## Crystals of space group Pm-3m that contain oxygen and their lattice parameter a, elastic constant C11 and bulk modulus

For 9 crystals of space group Pm-3m that contain oxygen, we calculated the lattice parameter a, elastic constant C11 and bulk modulus with SevenNet-l3i5, running SevenNet. Here is what came out.

```
crystal   a (Å)  C11 (GPa)  bulk modulus (GPa)
Mg3SnO   4.3216      125.0                87.5
Cd3SiO   4.5638      112.8                65.4
Ca3SnO   4.8500       93.9                57.2
La3ScO   5.0937       93.8                61.6
La3SnO   5.0690       86.4                61.4
La3YO    5.2028       80.3                53.7
Sr3SnO   5.1825       61.4                35.7
Sr3PbO   5.2203       58.0                32.8
Ba3PbO   5.5555       56.9                37.9
```

Where the lattice parameter a is larger, the elastic constant C11 is usually lower. A case that breaks the pattern is La3ScO next to La3SnO. Its lattice parameter a is larger, 5.0937 Å compared with 5.0690 Å, and still its elastic constant C11 is higher, 93.8 GPa compared with 86.4 GPa. The lattice parameter a grows steadily along Mg3SnO 4.3216 Å, Ca3SnO 4.8500 Å, Sr3SnO 5.1825 Å, where only one element moves down its group. Of the crystals in the table, Ba3PbO has the largest lattice parameter a, at 5.5555 Å, and Mg3SnO the smallest, at 4.3216 Å.